**Results on mean nearest-neighbour distance, minimum optical phonon frequency, minimum direct gap and maximum zone-centre phonon frequency without LO shift for crystals that contain germanium**

This report covers 12 crystals that contain germanium. Their mean nearest-neighbour distance, minimum optical phonon frequency, minimum direct gap and maximum zone-centre phonon frequency without LO shift were obtained from AM05 calculations carried out in VASP and are given in the following table.

<table>
<tr><th>crystal</th><th>structure</th><th>mean nearest-neighbour distance (Å)</th><th>min. optical phonon at Γ (cm⁻¹)</th><th>minimum direct gap (eV)</th><th>max. phonon at Γ, no LO shift (cm⁻¹)</th></tr>
<tr><td>GeN2</td><td>Pa-3</td><td>1.631</td><td>217.07</td><td>2.7</td><td>1006.1</td></tr>
<tr><td>HfGeO4</td><td>I-4m2</td><td>1.940</td><td>145.74</td><td>3.3</td><td>733.9</td></tr>
<tr><td>Ti2Pt2SiGe</td><td>P-4m2</td><td>2.536</td><td>113.20</td><td>0.9</td><td>340.1</td></tr>
<tr><td>Si7Ge</td><td>Pmm2</td><td>2.358</td><td>104.26</td><td>0.6</td><td>501.2</td></tr>
<tr><td>GeS</td><td>R3m</td><td>2.544</td><td>103.31</td><td>0.3</td><td>172.5</td></tr>
<tr><td>GeS2</td><td>I-42d</td><td>2.241</td><td>86.93</td><td>2.7</td><td>396.5</td></tr>
<tr><td>Si5Ge3</td><td>Cmm2</td><td>2.380</td><td>86.72</td><td>0.3</td><td>481.4</td></tr>
<tr><td>SiGe2</td><td>C2/m</td><td>2.391</td><td>84.07</td><td>1.0</td><td>460.1</td></tr>
<tr><td>GeSe</td><td>R3m</td><td>2.655</td><td>82.38</td><td>0.3</td><td>134.6</td></tr>
<tr><td>Si5Ge3</td><td>Pmm2</td><td>2.384</td><td>79.65</td><td>0.5</td><td>485.7</td></tr>
<tr><td>SiGe</td><td>P-6m2</td><td>2.380</td><td>69.73</td><td>0.5</td><td>461.9</td></tr>
<tr><td>SiGe3</td><td>P3m1</td><td>2.428</td><td>44.63</td><td>0.2</td><td>393.5</td></tr>
</table>

The values of minimum direct gap are bounded by those of HfGeO4 and SiGe3, at 3.3 eV and 0.2 eV respectively. A larger mean nearest-neighbour distance is, for the most part, accompanied by a smaller minimum direct gap. One departure from the trend concerns Ti2Pt2SiGe and Si5Ge3 (Cmm2). With a mean nearest-neighbour distance of 2.536 Å, Ti2Pt2SiGe lies above Si5Ge3 (Cmm2) at 2.380 Å, but its minimum direct gap, 0.9 eV, is larger than that of Si5Ge3 (Cmm2), 0.3 eV.